Below are 7 point defects in crystals that contain niobium. Their maximum shift of a host atom, outward shift of the neighbours and defect formation energy were calculated using r2SCAN+D3(BJ) as implemented in the unnamed plane-wave code.

| crystal | crystal structure | defect | max. shift of a host atom (Å) | mean outward shift of neighbours (Å) | defect formation energy (eV) |
|---|---|---|---|---|---|
| TiNbS4 | P-6m2 | Ti-on-Nb antisite, cell of 24 atoms | 0.076 | 0.0 | −0.3 |
| NbCuPd6 | P4/mmm | Pd-on-Cu antisite, cell of 32 atoms | 0.028 | 0.0 | 0.2 |
| NbSeS | Pm | Se-on-S antisite (site 2 of 2), cell of 36 atoms | 0.039 | 0.0 | 0.5 |
| TiNb2PtS8 | P3m1 | Pt-on-S antisite (site 5 of 8), cell of 36 atoms | 0.122 | 0.0 | 2.4 |
| Nb2SeS3 | P3m1 | S vacancy (site 4 of 6), cell of 35 atoms | 0.626 | 0.2 | 2.5 |
| TaNb3VN5 | P3m1 | Nb vacancy (site 1 of 3), cell of 39 atoms | 0.158 | 0.1 | 4.2 |
| NaLiNb2O6 | R3 | O vacancy (3-fold site), cell of 39 atoms | 0.181 | 0.1 | 6.4 |

Of these crystals, the S vacancy in Nb2SeS3 has the largest maximum shift of a host atom, at 0.626 Å, whilst the Pd-on-Cu antisite in NbCuPd6 has the smallest maximum shift of a host atom, at 0.028 Å. On the whole, the maximum shift of a host atom is larger where the outward shift of the neighbours is larger.

Defect energies refer to neutral defects, with atoms exchanged with the pure elements.